### A comparison of elastic constant C44, longitudinal speed of sound, transverse speed of sound and estimated Vickers hardness for crystals of space group P3m1 that contain nitrogen

This table gives calculated values of the elastic constant C44, longitudinal speed of sound, transverse speed of sound and estimated Vickers hardness for 8 crystals of space group P3m1 that contain nitrogen, with every calculation done in SevenNet 0.13.0 at the SevenNet-0 level.

\begin{tabular}{lrrrr}
\hline
crystal & C44 (GPa) & longitudinal speed of sound (km/s) & transverse speed of sound (km/s) & estimated Vickers hardness (GPa) \\
\hline
AlGaB2N4 & 101.18 & 9.79 & 5.162 & 17 \\
GaAlN2 & 89.29 & 8.30 & 4.576 & 15 \\
Al2GaN3 & 83.05 & 8.81 & 4.818 & 15 \\
AlGa2N3 & 78.79 & 7.82 & 4.258 & 14 \\
AlGaInN3 & 63.28 & 6.92 & 3.700 & 11 \\
AlGa3In2N6 & 59.59 & 6.60 & 3.466 & 11 \\
Al2PN & 40.37 & 7.04 & 3.554 & 5 \\
In3SbAsN & 9.00 & 3.32 & 1.310 & 2 \\
\hline
\end{tabular}

The elastic constant C44 and the estimated Vickers hardness appear to be linked, since a higher elastic constant C44 generally comes with a higher estimated Vickers hardness in this set.